Here we have 8 crystals of space group P31m that contain carbon, and for each one the table lists the density, Poisson's ratio, lattice parameter c and transverse speed of sound, all calculated with PET-OMAD-S in UPET.

| crystal | density (g/cm³) | Poisson's ratio | c (Å) | transverse speed of sound (km/s) |
|---|---|---|---|---|
| TaWCN | 15.4 | 0.233 | 5.7177 | 3.798 |
| Ta5NbC3 | 14.0 | 0.297 | 4.9093 | 2.739 |
| TaNbCN | 11.4 | 0.262 | 5.7298 | 3.779 |
| TaVCN | 10.9 | 0.242 | 5.5175 | 4.081 |
| Hf3Ti2SiC6 | 7.7 | 0.327 | 4.4759 | 3.049 |
| Hf3TiSi2C6 | 7.6 | 0.346 | 4.7215 | 2.738 |
| NbV5C3 | 6.4 | 0.321 | 4.5930 | 3.669 |
| Ti5NbC3 | 5.2 | 0.294 | 4.8876 | 3.623 |

Broadly, crystals with a larger lattice parameter c also have a higher density, though not every pair follows this. Take Ti5NbC3 and Hf3Ti2SiC6, though. The lattice parameter c of Ti5NbC3 is larger, 4.8876 Å to 4.4759 Å, but its density, at 5.2 g/cm³, is lower than the 7.7 g/cm³ of Hf3Ti2SiC6.